**Calculated ionisation energy, mean nearest-neighbour distance, surface energy and band gap for films with (110) faces that contain oxygen**

Below are the ionisation energy, mean nearest-neighbour distance, surface energy and band gap of 14 films with (110) faces that contain oxygen. All values were calculated with PBEsol using the unnamed code.

| crystal | crystal structure | film | ionisation energy (eV) | mean nearest-neighbour distance (Å) | surface energy (J/m²) | band gap (eV) |
|---|---|---|---|---|---|---|
| BSbO4(110) | I4_1/amd | 8.9 Å | 8.108 | 1.59 | 1.206 | 1.53 |
| YPO4(110) | I4_1/amd | 12.2 Å | 7.430 | 1.67 | 0.947 | 4.94 |
| Mg2As2O7(110) | C2/m | 15.3 Å | 7.610 | 1.75 | 0.570 | 3.42 |
| Mn2As2O7(110) | C2/m | 10.4 Å | 5.277 | 1.77 | 0.421 | 0.63 |
| V2Mn2O7(110) | C2/m | 5.0 Å | 5.833 | 1.78 | 0.596 | 0.94 |
| TiO2(110) | I4_1/amd | 12.0 Å | 6.805 | 1.86 | 1.249 | 2.27 |
| TaCrO4(110) | I4_1md | 4.6 Å | 5.741 | 1.87 | 1.265 | 0.78 |
| Ti3Pb2O8(110) | C2/m | 10.6 Å | 5.478 | 1.94 | 0.563 | 2.32 |
| HfO2(110) | Pca2_1 | 3.6 Å | 6.390 | 1.97 | 1.237 | 4.19 |
| ZrO2(110) | P2_1/c | 3.6 Å | 6.487 | 1.98 | 1.103 | 3.78 |
| SnO2(110) | Pbcn | 7.3 Å | 7.344 | 2.01 | 1.254 | 1.44 |
| MgO(110) | rock salt | 10.4 Å | 4.671 | 2.05 | 2.333 | 2.11 |
| MgZn4O5(110) | I4/mmm | 8.5 Å | 5.014 | 2.11 | 0.799 | 1.12 |
| Ba3ZnN2O(110) | P4/mmm | 14.4 Å | 2.433 | 2.25 | 0.387 | 0.28 |

In most cases, the crystals whose ionisation energy is higher have a smaller mean nearest-neighbour distance. Not every pair follows this. For SnO2(110), the ionisation energy is higher than for Mn2As2O7(110) (7.344 eV against 5.277 eV), but the mean nearest-neighbour distance is larger (2.01 Å against 1.77 Å).

With 8.108 eV, BSbO4(110) has the highest ionisation energy listed, while Ba3ZnN2O(110) has the lowest at 2.433 eV. A similar ionisation energy does not imply a similar mean nearest-neighbour distance: YPO4(110) and SnO2(110) have 7.430 eV and 7.344 eV, but 1.67 Å and 2.01 Å.